Table of crystals that contain molybdenum with volume per atom and density

What follows is a table of 15 crystals that contain molybdenum. The volume per atom and density in it were calculated at the PBEsol level with VASP.

| crystal | structure | volume per atom (Å³) | density (g/cm³) |
|---|---|---|---|
| CoRuWMo | Pmmm | 13.56 | 13.46 |
| Tl2MoCl6 | Fm-3m | 25.29 | 5.23 |
| HfFe2MoSb2 | R3m | 17.16 | 10.16 |
| Re2MoO9 | P4/mmm | 13.44 | 6.31 |
| HfW2Mo3N6 | P-3m1 | 10.13 | 12.55 |
| NbCrMo | P3m1 | 14.68 | 9.08 |
| TiMo3 | R-3m | 15.28 | 9.12 |
| TiMoSi4 | Amm2 | 13.84 | 5.12 |
| AlMoN2 | Pmma | 9.32 | 6.72 |
| Mo2C | Pbcn | 12.22 | 9.24 |
| TiMoN | C2 | 11.80 | 7.40 |
| TaMo2 | CdI2 type | 16.01 | 12.89 |
| TaW3Mo2B2P2 | Pm | 12.85 | 13.02 |
| CoIrMo2 | P3m1 | 13.88 | 13.25 |
| Ta2MoCN2 | P-6m2 | 10.59 | 13.01 |

If you compare the density column with the volume per atom column, there is no clear pattern between them in this set. The density of a crystal is just its mean atomic mass per atom divided by its volume per atom. Taking u and Å³ as units, the factor 1.6605 gives g/cm³. The mean density is 13.01 g/cm³ for the 3 crystals that contain tungsten and 8.96 g/cm³ for all the others. If you sort by density, CoRuWMo comes out on top with 13.46 g/cm³ and TiMoSi4 at the bottom with 5.12 g/cm³.